**Band gap and volume per atom for a set of crystals of space group C2/m that contain oxygen**

Using GPAW at the PBEsol level, we obtained the band gap and volume per atom of 14 crystals of space group C2/m that contain oxygen, as listed below. Band gaps calculated with PBEsol are usually smaller than measured ones.

```json
[
  {"crystal": "WSi2GeO8", "band gap (eV)": 0.00, "volume per atom (Å³)": 9.257},
  {"crystal": "La2Ta2O9", "band gap (eV)": 0.00, "volume per atom (Å³)": 14.696},
  {"crystal": "Sr2MnTeO6", "band gap (eV)": 0.00, "volume per atom (Å³)": 12.843},
  {"crystal": "SiPb3O8", "band gap (eV)": 0.00, "volume per atom (Å³)": 12.248},
  {"crystal": "CdCu2SnO4", "band gap (eV)": 0.15, "volume per atom (Å³)": 13.839},
  {"crystal": "TaFePb2O6", "band gap (eV)": 0.22, "volume per atom (Å³)": 12.685},
  {"crystal": "CrAgO2", "band gap (eV)": 0.70, "volume per atom (Å³)": 11.553},
  {"crystal": "KCrO2", "band gap (eV)": 1.51, "volume per atom (Å³)": 11.694},
  {"crystal": "MgV2O6", "band gap (eV)": 2.51, "volume per atom (Å³)": 13.182},
  {"crystal": "Mg2ZnO3", "band gap (eV)": 2.69, "volume per atom (Å³)": 9.491},
  {"crystal": "Hf4SnO10", "band gap (eV)": 2.70, "volume per atom (Å³)": 10.755},
  {"crystal": "MgHfTiO5", "band gap (eV)": 2.97, "volume per atom (Å³)": 12.309},
  {"crystal": "Zr3HfO8", "band gap (eV)": 3.65, "volume per atom (Å³)": 12.612},
  {"crystal": "Lu2O3", "band gap (eV)": 3.70, "volume per atom (Å³)": 12.776}
]
```

Within this set, the volume per atom shows no evident dependence on the band gap. La2Ta2O9 shows the largest volume per atom in the set, 14.696 Å³, and WSi2GeO8 the smallest, 9.257 Å³.